## Crystals that contain zirconium, calculated Debye temperature and Young's modulus

All values in this table were calculated with MACE-MPA-0, using MACE 0.3.16. It covers the Debye temperature and Young's modulus of 8 crystals that contain zirconium.

```
crystal            elastic Debye temperature (K)  Young's modulus (GPa)
ZrMoN2 (P6_3/mmc)                            606                    349
Zr4Cr3N7 (C2/m)                              593                    274
Sc2ZrO5 (Cmc2_1)                             562                    168
ZrTa2Si6 (C222)                              549                    319
ZrSiN2O (Cm)                                 502                    128
ZrHfCoNi3Si4 (P2)                            465                    216
Zr3C (P6_322)                                314                    106
ZrSnS4 (Imma)                                278                     57
```

ZrMoN2 came out with the highest Young's modulus, 349 GPa. At the other end, ZrSnS4 gave 57 GPa. In most cases, the crystals with the higher Debye temperature also showed the higher Young's modulus. The trend did not hold for Zr4Cr3N7 compared with ZrTa2Si6. Although Zr4Cr3N7 had the higher Debye temperature (593 K versus 549 K), its Young's modulus (274 GPa) was lower than that of ZrTa2Si6 (319 GPa).